The following table gives the degree of spin polarisation near the Fermi level and maximum atomic spin moment of 7 crystals that contain tantalum, as calculated with PBE in GPAW 26.7.0. Structural relaxation had been carried out separately, with PBEsol, prior to these calculations.

```
crystal            degree of spin polarisation (%)  max. spin moment of an atom (μB)
TaMnSi2Pb2 (C2/m)                               27                              3.48
TaCrTe4 (Cmmm)                                  25                              2.46
TaCrSe4 (Cmmm)                                  47                              2.44
TaCrS4 (Cmmm)                                   49                              2.31
TaCrC2 (R-3m)                                   31                              1.67
TaCo (CsCl type)                                 7                              1.31
TaRuSn2O6 (Fm-3m)                               44                              0.55
```

No clear relation between the maximum atomic spin moment and the degree of spin polarisation near the Fermi level was evident in this table. A similar maximum atomic spin moment did not imply a similar degree of spin polarisation near the Fermi level: TaCrTe4 and TaCrSe4, with 2.46 μB and 2.44 μB, had a degree of spin polarisation near the Fermi level of 25 % and 47 % respectively.